We calculated volume per atom and basal-plane Drude plasma energy for 7 crystals that contain carbon with PBEsol in GPAW, and the results are collected in the table below.

```
crystal            volume per atom (Å³)  basal-plane Drude plasma energy (eV)
LaRh2B2C (I4/mmm)                 12.76                                  4.76
ZrTi2C3 (P-3m1)                   10.85                                  3.43
TiNbC (R3m)                       13.33                                  4.27
Ti2C (R-3m)                       12.84                                  3.97
LaNi2B2C (I4/mmm)                 11.40                                  5.02
Ta2VC3 (P-3m1)                    10.29                                  5.51
HfMoCO (P3m1)                     11.20                                  2.95
```

We could not find any clear link between volume per atom and basal-plane Drude plasma energy in these results. The largest volume per atom in the table belongs to TiNbC, at 13.33 Å³, and the smallest to Ta2VC3, at 10.29 Å³.